# Crystals of space group I4/mcm: density and volume per atom

Calculated density and volume per atom are tabulated for 6 crystals of space group I4/mcm. Calculations were done with vdW-DF-C09 in SIESTA.

```
crystal  density (g/cm³)  volume per atom (Å³)
InSe                 5.9                  27.3
Al2Cu                4.4                  14.8
TlSe                 8.4                  28.0
KCrF3                3.6                  13.9
TiZnO3               5.2                  10.3
InTe                 6.4                  31.6
```

The largest volume per atom is found for InTe (31.6 Å³), the smallest for TiZnO3 (10.3 Å³). A tendency is seen: as the volume per atom rises, the density mostly rises with it.

Compare Al2Cu (volume per atom 14.8 Å³, density 4.4 g/cm³) with TiZnO3 (volume per atom 10.3 Å³, density 5.2 g/cm³). Al2Cu has the larger volume per atom, yet the lower density. The density follows from the mean atomic mass over the volume per atom, multiplied by 1.6605 to obtain g/cm³ when u and Å³ are used.